# Computed mean nearest-neighbour distance and density for crystals that contain bismuth

Below are 11 crystals that contain bismuth with their mean nearest-neighbour distance and density. All values were calculated with LDA using CP2K 2026.2.

| crystal | mean nearest-neighbour distance (Å) | density (g/cm³) |
|---|---|---|
| SnBiSbTe4 (P2_1/m) | 3.031 | 7.151 |
| Ge2Bi2Te5 (P-3m1) | 2.988 | 7.446 |
| GaInBi4Sb2Te12 (Pm) | 2.942 | 7.348 |
| KBiS2 (R-3m) | 2.894 | 5.032 |
| Sc2Bi2Te3 (R-3m) | 2.886 | 7.155 |
| MnBi2Te2Se2 (R-3m) | 2.841 | 7.718 |
| AlBiTeSe2 (R3m) | 2.746 | 6.717 |
| Zr2GaBi (Amm2) | 2.723 | 9.121 |
| Mn2BiAs (P-6m2) | 2.572 | 9.115 |
| Al2In2BiP3 (Amm2) | 2.455 | 4.907 |
| RbBiO3 (cubic perovskite) | 2.299 | 7.426 |

There is no clear connection between the mean nearest-neighbour distance and the density for these crystals. The highest density in the table belongs to Zr2GaBi, at 9.121 g/cm³, and the lowest density belongs to Al2In2BiP3, at 4.907 g/cm³.

As usual with LDA, the volumes are likely slightly smaller than measured and the densities slightly higher. Keep in mind that these results say nothing about whether each crystal can be made. Some are known only from calculations.